This table holds calculated values of mean nearest-neighbour distance, density and formation energy for 7 crystals that contain tungsten. The calculations used PBEsol and were run in VASP 6.6.1. The mean atomic mass column is computed from the chemical formula alone. Calculations of this kind do not show whether all of these crystals can be made. Some exist only on paper.

| crystal | structure | mean nearest-neighbour distance (Å) | density (g/cm³) | mean atomic mass (u) | formation energy (eV/atom) |
|---|---|---|---|---|---|
| BaCaW2S6 | P4/mmm | 2.526 | 5.86 | 73.74 | -0.945 |
| TiTa2WSi4 | Pmm2 | 2.591 | 9.70 | 88.24 | -0.346 |
| HfTa2WO8 | P-1 | 2.018 | 10.04 | 71.02 | -2.651 |
| VCrWN3 | P3m1 | 2.068 | 10.28 | 54.80 | -0.823 |
| Ru12WMo3 | Pmm2 | 2.666 | 12.66 | 105.28 | -0.057 |
| WMo | P3m1 | 2.691 | 14.57 | 139.90 | 0.404 |
| W2B | I4/mcm | 2.376 | 17.23 | 126.16 | -0.299 |

No crystal in the table exceeds the density of W2B, and none falls below that of BaCaW2S6. The table shows a tendency for the density to rise along with the formation energy. Compare BaCaW2S6 and HfTa2WO8: the formation energy is -0.945 eV/atom for BaCaW2S6 and -2.651 eV/atom for HfTa2WO8, while the density is 5.86 g/cm³ and 10.04 g/cm³. Against the tendency, the density of BaCaW2S6 is lower.